The table lists bulk modulus, shear modulus, elastic constant C44 and mean nearest-neighbour distance for 12 crystals of three elements. All values were calculated with r2SCAN in the unnamed plane-wave code.

\begin{tabular}{lrrrrr}
\hline
crystal & structure & bulk modulus (GPa) & shear modulus (GPa) & C44 (GPa) & mean nearest-neighbour distance (Å) \\
\hline
AgInTe2 & P-4m2 & 42 & 13.97 & 19.1 & 2.7957 \\
ZrHfBe10 & P6/mmm & 132 & 124.98 & 172.8 & 2.2375 \\
AlRu2W & Heusler & 275 & 55.55 & 127.6 & 2.6373 \\
Mg5ZnSe6 & P4/mmm & 68 & 46.10 & 48.5 & 2.6994 \\
TiAlRu2 & Heusler & 226 & 100.88 & 99.0 & 2.6209 \\
Cu2PtRh & P4mm & 211 & 77.02 & 115.4 & 2.5561 \\
NaSbSe2 & R-3m & 40 & 24.77 & 24.2 & 2.9263 \\
LiIr2Si & Heusler & 253 & 141.04 & 124.4 & 2.4982 \\
GeSnO4 & P-42\_1m & 224 & 118.06 & 117.4 & 1.9194 \\
CaRuO3 & cubic perovskite & 194 & 87.12 & 56.0 & 2.1065 \\
MgCdS2 & P-3m1 & 80 & 29.95 & 18.4 & 2.6650 \\
Cd5Se2S3 & I-4m2 & 57 & 16.25 & 24.1 & 2.5808 \\
\hline
\end{tabular}

AlRu2W has the highest bulk modulus in the table, at 275 GPa. NaSbSe2 has the lowest, at 40 GPa. Where the bulk modulus is higher, the elastic constant C44 is mostly higher too. TiAlRu2 and ZrHfBe10 go against this tendency. TiAlRu2 has the higher bulk modulus of the two (226 GPa against 132 GPa). Yet its elastic constant C44 is lower: 99.0 GPa against 172.8 GPa. Averaged over the 3 crystals that contain selenium, the bulk modulus is 55 GPa. Over the remaining crystals it is 182 GPa.